**Summary of elastic constant C33 and elastic constant C13 for crystals that contain indium**

The table below lists the elastic constant C33 and elastic constant C13 of 12 crystals that contain indium, calculated at the MACE-MPA-0+D3(BJ) level with MACE. Unlike the other columns, the mean atomic mass is fixed by the formula and not calculated.

| crystal | structure | C33 (GPa) | mean atomic mass (u) | C13 (GPa) |
|---|---|---|---|---|
| In8Se7S | P3m1 | 38 | 94.0 | 9.77 |
| Al6In2Te2Se3S3 | P3m1 | 41 | 61.2 | 11.83 |
| InSb | wurtzite | 82 | 118.3 | 25.10 |
| Na2InAgO2 | I4mm | 65 | 50.1 | 29.33 |
| LaInTe3 | P3m1 | 43 | 127.3 | 30.28 |
| In3TlCdAs4Se | R3m | 88 | 104.0 | 37.53 |
| LiInO2 | R-3m | 154 | 38.4 | 44.19 |
| Ga4InP5 | R3m | 147 | 54.9 | 47.22 |
| Sc2GaInO6 | R-3 | 191 | 37.0 | 73.80 |
| Al2GaIn3N6 | P3m1 | 284 | 46.0 | 84.86 |
| Y2Al2InN5 | R3m | 398 | 41.7 | 99.60 |
| ScAl2InN4 | P3m1 | 280 | 33.7 | 110.83 |

Crystals whose elastic constant C33 is higher mostly show a higher elastic constant C13 as well. InSb and LaInTe3 are an exception: the elastic constant C33 of InSb is higher (82 GPa against 43 GPa), but its elastic constant C13 of 25.10 GPa is lower than that of LaInTe3 (30.28 GPa). For elastic constant C33, the extremes are Y2Al2InN5 at 398 GPa and In8Se7S at 38 GPa, the former being the highest and the latter the lowest in the table.